Calculated with r2SCAN+rVV10 in VASP: effective electron mass and electron affinity of 13 sheets that contain tin.

```
crystal             form  electron mass (mₑ)  electron affinity (eV)
GeSnSb4Te8  single layer                0.10                   4.192
SnSb2Te4    single layer                0.11                   4.182
SnBiSbTe4       2 layers                0.13                   4.310
Sn2SeS      single layer                0.14                   3.215
SnSe            2 layers                0.18                   3.490
SnSe2           2 layers                0.31                   5.319
SnS2            5 layers                0.38                   5.193
PtSnSe4         3 layers                0.42                   5.011
GeSnS3      single layer                0.51                   3.632
PtSnSe2S2       3 layers                0.56                   4.882
MgSnP2S6        2 layers                0.63                   3.792
SnPS3       single layer                0.78                   4.041
HfSnO3          2 layers                0.87                   2.526
```

The electron affinity ranges from 2.526 eV for HfSnO3 to 5.319 eV for SnSe2. Across these crystals, electron affinity does not follow effective electron mass in any clear way.